Density of states near the Fermi level, outward shift of the neighbours and defect formation energy across point defects in crystals that contain gold

This table gives density of states near the Fermi level, outward shift of the neighbours and defect formation energy for 9 point defects in crystals that contain gold. Calculations done in VASP at the PBE level.

```
crystal,crystal structure,defect,DOS within 0.4 eV of the Fermi level (states/eV per atom),mean outward shift of neighbours (Å),defect formation energy (eV)
InAu2SnSb2,R3m,"Sb vacancy (10-fold site), cell of 23 atoms",0.44,-0.095,0.174
BaTaAl4Au4,P4mm,"Au vacancy (site 1 of 3), cell of 29 atoms",0.45,-0.550,-0.602
Li2Cd4AgAu,R3m,"Li-on-Ag antisite, cell of 32 atoms",0.32,-0.020,-0.704
GaAuO2,P6_3/mmc,"Ga-on-Au antisite, cell of 32 atoms",0.05,0.042,-1.181
AgAu,R-3m,"Ag vacancy, cell of 31 atoms",0.28,-0.038,0.530
InAuPd3Sn,P3m1,"Pd vacancy (next to 3 Au, 2 In, 3 Pd and 3 Sn), cell of 35 atoms",0.40,-0.065,0.607
Ag2AuIr,Pmm2,"Ir-on-Au antisite, cell of 32 atoms",0.69,-0.038,0.310
InCuAu2,P4/mmm,"In-on-Au antisite, +1% biaxial strain in the (001) plane, cell of 32 atoms",0.30,0.034,0.557
NaAu2,cubic Laves,"Na-on-Au antisite, cell of 24 atoms",0.25,0.018,-0.179
```

Where the density of states near the Fermi level is higher, the outward shift of the neighbours is mostly smaller. The Ir-on-Au antisite in Ag2AuIr is an exception with respect to the Sb vacancy in InAu2SnSb2. Its density of states near the Fermi level is higher (0.69 states/eV per atom against 0.44 states/eV per atom), but its outward shift of the neighbours is larger (-0.038 Å against -0.095 Å). For outward shift of the neighbours, the Ga-on-Au antisite in GaAuO2 is at the top with 0.042 Å and the Au vacancy in BaTaAl4Au4 at the bottom with -0.550 Å.

The defect energies use the pure elements as the source and sink of atoms. All defects are neutral.